The table lists band gap and electron affinity for 14 films that contain oxygen, calculated at the r2SCAN level with VASP. Geometries come from an earlier relaxation with PBE.

```
crystal        crystal structure                    film  band gap (eV)  electron affinity (eV)
Na4IrO4(001)                I4/m                   4.8 Å           1.32                     2.6
MgO(110)               rock salt                   7.5 Å           2.41                     2.4
TaNbO5(010)                   Cm                   3.9 Å           3.11                     3.9
Sr2MgWO6(100)               I4/m                   5.6 Å           2.99                     2.1
CaO(110)               rock salt                  13.7 Å           2.69                     1.1
Y2O3(0001)                 P-3m1                   5.9 Å           4.49                     2.2
HfO2(001)               I4_1/amd                   7.9 Å           4.17                     2.0
TiO2(010)                   Pbca                   4.6 Å           3.71                     4.8
Cs2O(11-20)                 R-3m                  12.8 Å           0.81                     1.1
HfGeO4(001)               I4_1/a                   5.3 Å           3.76                     4.0
HfSiO4(110)                F-43m                   8.7 Å           1.03                     5.0
BaAgO2(001)                    –  9 Å, Ba at the surface           0.96                     3.3
MgCdO2(110)               P4/mmm                  11.5 Å           0.89                     3.4
YTaO4(010)                  P2/c                   5.5 Å           5.17                     2.8
```

Sorting by electron affinity reveals no consistent pattern in the band gap. Extremes of band gap: YTaO4(010) at 5.17 eV and Cs2O(11-20) at 0.81 eV.